## Table of distance to the site's neighbours and change in volume per atom for cadmium-doped crystals

Calculations with r2SCAN in VASP 6.6.1 supply the distance to the site's neighbours and change in volume per atom of the 11 cadmium-doped crystals shown below.

```
crystal     crystal structure                      defect  mean distance to neighbours (Å)  change in volume (%)
CsBi2             cubic Laves  Cd-doped, cell of 24 atoms                            3.429                  −0.5
LuAl3                P6_3/mmc  Cd-doped, cell of 24 atoms                            2.986                   1.2
TlCu2Te2               I4/mmm  Cd-doped, cell of 25 atoms                            2.895                   3.2
Al5Ag                    C2/m  Cd-doped, cell of 36 atoms                            2.893                   0.9
AlSb                     Pa-3  Cd-doped, cell of 32 atoms                            2.828                   0.5
Al6Sb3AsP2               Pmm2  Cd-doped, cell of 48 atoms                            2.750                   0.5
AlGa2As3               P6_3mc  Cd-doped, cell of 36 atoms                            2.602                   1.0
TlS                    I4/mcm  Cd-doped, cell of 32 atoms                            2.590                  −2.7
Ga3In2As5                 R3m  Cd-doped, cell of 30 atoms                            2.590                  −0.4
AuPS4                     I-4  Cd-doped, cell of 24 atoms                            2.561                   2.9
Sc4AlN5                  I4/m  Cd-doped, cell of 30 atoms                            2.346                   1.0
```

Comparison of the distance to the site's neighbours with the change in volume per atom reveals no consistent tendency in either direction. At the upper end of the range in distance to the site's neighbours stands Cd-doped CsBi2, with 3.429 Å. At the lower end stands Cd-doped Sc4AlN5, with 2.346 Å. With respect to distance to the site's neighbours, Cd-doped Ga3In2As5 and Cd-doped AuPS4 are almost alike, at 2.590 Å and 2.561 Å. With respect to change in volume per atom, they are not: −0.4 % against 2.9 %.